Point defects in crystals that contain sulfur and their calculated defect formation energy and gap between filled and empty levels

The following table holds calculated values. It gives the defect formation energy and gap between filled and empty levels for 9 point defects in crystals that contain sulfur. The calculations used PBEsol in GPAW.

```
crystal      crystal structure                                                                   defect  defect formation energy (eV)  gap between filled and empty levels (eV)
Sn2Pb3Se2S3                R3m                               Pb vacancy (site 2 of 3), cell of 29 atoms                           1.6                                      0.00
Hf2Te3S3                     –                  Te-on-S antisite (site 3 of 3), sheet, cell of 32 atoms                           0.9                                      0.00
CaGa2S4                   Cccm                                         F interstitial, cell of 29 atoms                          −0.9                                      0.00
Ge3TeSeS                    Cm                                      Ge-on-Te antisite, cell of 24 atoms                           1.4                                      0.00
ZnS                      I-4m2  H interstitial, −1% biaxial strain in the (001) plane, cell of 33 atoms                           2.4                                      0.02
TlBiS2                    R-3m                                              S vacancy, cell of 27 atoms                           1.8                                      0.55
Sn4Se3S5                    Cm                         S-on-Se antisite (site 2 of 2), cell of 24 atoms                          −0.2                                      0.56
PtS2                         –                                       S vacancy, sheet, cell of 35 atoms                           2.2                                      0.76
LiGaS2                    P3m1                      S vacancy (next to 1 Ga and 3 Li), cell of 35 atoms                           1.2                                      0.96
```

In this table, the gap between filled and empty levels and the defect formation energy show no clear relation. Compare the S vacancy in TlBiS2 with the S-on-Se antisite in Sn4Se3S5. Their gap between filled and empty levels is close, at 0.55 eV and 0.56 eV. Their defect formation energy is clearly different, at 1.8 eV and −0.2 eV. The defects are neutral. Their energies are for atoms exchanged with the pure elements.